For 10 crystals that contain aluminium, I calculated band gaps with LDA in SIESTA, and the table collects them. The crystal structures had been relaxed with PBEsol before these calculations. Mean atomic masses are taken from the formulas rather than calculated.

```
crystal	mean atomic mass (u)	band gap (eV)
AlGaP2O8 (C2)	24	4.933
Al3InN4 (R-3m)	31	2.559
Al3Ga4P7 (R3m)	41	1.374
Al6SbAsP4 (Cm)	40	1.037
YAl2InN4 (I-4m2)	39	1.020
Al3GaSb4 (P-4m2)	80	0.828
TiNbAlC (P6_3mc)	45	0.000
BaSrAlGa3 (P3m1)	77	0.000
AlGa (R-3m)	48	0.000
AlGaIn4Sb6 (P3m1)	107	0.000
```

- Splitting the table, the 3 crystals that contain phosphorus average 2.448 eV in band gap, and the others 0.630 eV.
- Mostly, the crystals with a higher mean atomic mass show a smaller band gap.
- Compare Al3GaSb4 with TiNbAlC: Al3GaSb4 has the higher mean atomic mass, 80 u against 45 u, while its band gap of 0.828 eV is larger than the 0.000 eV of TiNbAlC.

With LDA, calculated band gaps usually come out below the measured ones.